**Results for crystals of space group Immm that contain boron: density and lattice parameter a**

We computed density and lattice parameter a with PET-MAD-S 1.6 in UPET 0.3.1 for 13 crystals of space group Immm that contain boron, and the table gives the results. The mean atomic mass simply comes from the formula and is not an output of the calculations.

| crystal | mean atomic mass (u) | density (g/cm³) | a (Å) |
|---|---|---|---|
| Co2MoB4 | 37 | 7.6 | 3.0075 |
| V3B4 | 28 | 5.5 | 2.9608 |
| Sc2InB2N5 | 30 | 4.9 | 2.8540 |
| Al2BN3 | 18 | 4.0 | 2.6778 |
| WB4 | 45 | 8.9 | 2.9390 |
| CoW2B2 | 90 | 14.6 | 3.1612 |
| Ta3B4 | 84 | 13.5 | 3.1409 |
| MoB4 | 28 | 5.5 | 2.9572 |
| ZrHfB4 | 52 | 8.6 | 3.1469 |
| Cr3B4 | 28 | 6.1 | 2.8756 |
| MgHfB4 | 41 | 7.0 | 3.1154 |
| NbVB4 | 31 | 6.0 | 3.0393 |
| MgTiB4 | 19 | 3.6 | 3.0275 |

There is a clear tendency in the table for a larger lattice parameter a to come with a higher mean atomic mass. The tendency does not hold for MgTiB4 compared with Sc2InB2N5. Although the lattice parameter a of MgTiB4 is larger, at 3.0275 Å against 2.8540 Å, its mean atomic mass of 19 u is lower than the 30 u of Sc2InB2N5. The lattice parameter a runs from 2.6778 Å for Al2BN3 up to 3.1612 Å for CoW2B2. CoW2B2 and ZrHfB4 have nearly the same lattice parameter a (3.1612 Å and 3.1469 Å), but clearly different mean atomic masses: 90 u against 52 u.